## Summary of formation energy, longitudinal speed of sound and elastic constant C44 for crystals of space group P3m1 that contain selenium

This table holds calculated formation energy, longitudinal speed of sound and elastic constant C44 for 17 crystals of space group P3m1 that contain selenium, obtained with SevenNet-l3i5 in SevenNet 0.13.0.

| crystal | formation energy (eV/atom) | longitudinal speed of sound (km/s) | C44 (GPa) |
|---|---|---|---|
| Mg4TeSeS2 | -1.208 | 4.878 | 16 |
| LiBSe2 | -0.345 | 4.053 | 9 |
| MgZnCdSe3 | -0.846 | 3.927 | 15 |
| MgZnSe2 | -0.968 | 4.194 | 15 |
| MgCd2SeS2 | -0.866 | 4.124 | 14 |
| Cd4SeS3 | -0.634 | 3.869 | 13 |
| Zn2SeS | -0.748 | 4.563 | 21 |
| Cd2SeS | -0.628 | 3.738 | 13 |
| Hg4SeS3 | -0.150 | 2.972 | 11 |
| Pb3TeSeS | -0.501 | 3.061 | 33 |
| Hg2SeS | -0.166 | 2.895 | 11 |
| Zn2Hg2SeS3 | -0.419 | 3.515 | 15 |
| InAuTeSe | -0.217 | 2.790 | 3 |
| Zn4TeSe3 | -0.630 | 3.846 | 16 |
| Mg2SeS | -1.326 | 5.257 | 16 |
| Zn3CdSe2S2 | -0.694 | 4.231 | 17 |
| MgZn2SeS2 | -0.970 | 4.904 | 16 |

Of all entries, the formation energy was highest for Hg4SeS3 (-0.150 eV/atom) and lowest for Mg2SeS (-1.326 eV/atom). On the whole, the longitudinal speed of sound fell as the formation energy rose, though not in every case. This did not hold for LiBSe2 and Cd2SeS. LiBSe2 had a higher formation energy (-0.345 eV/atom, against -0.628 eV/atom for Cd2SeS), and yet its longitudinal speed of sound was higher: 4.053 km/s against 3.738 km/s. A further exception appeared when Zn2SeS was compared with MgZnSe2. Despite the higher formation energy of Zn2SeS (-0.748 eV/atom, against -0.968 eV/atom for MgZnSe2), the longitudinal speed of sound of Zn2SeS came out higher: 4.563 km/s for Zn2SeS and 4.194 km/s for MgZnSe2. These calculations did not show whether all of these crystals can be made, and some exist only on paper.